### Substitution energy and maximum atomic spin moment of indium-doped crystals

This table covers 10 indium-doped crystals. Their substitution energy and maximum atomic spin moment were calculated with PBEsol using the unnamed code.

```
crystal,crystal structure,defect,substitution energy (eV),max. spin moment of an atom (μB)
MnZnNi6,P4/mmm,"In-doped, cell of 32 atoms",0.45,3.0
NaTi2BiO6,R3,"In-doped, cell of 40 atoms",6.59,0.1
SiGe4SnN8,I-4,"In-doped, cell of 28 atoms",2.00,0.2
CoF2,P4_2/mnm,"In-doped, −1.6% biaxial strain in the (001) plane, cell of 24 atoms",-1.09,2.5
MnRhSb,half-Heusler,"In-doped, cell of 24 atoms",1.16,3.7
PbO2,Pbcn,"In-doped, cell of 24 atoms",-0.04,0.1
MnAlGe,P4/nmm,"In-doped, cell of 24 atoms",0.96,1.9
Sr2Ti3O8,C2/m,"In-doped, cell of 26 atoms",7.16,0.1
HfTi3O8,C222,"In-doped, cell of 36 atoms",7.02,0.4
CdSnO3,R-3,"In-doped, cell of 40 atoms",-0.52,0.1
```

In this set the substitution energy is highest for In-doped Sr2Ti3O8 (7.16 eV) and lowest for In-doped CoF2 (-1.09 eV). Across these crystals, maximum atomic spin moments and substitution energies vary without evident connection. The 3 crystals that contain titanium have a mean substitution energy of 6.92 eV. The others average 0.42 eV.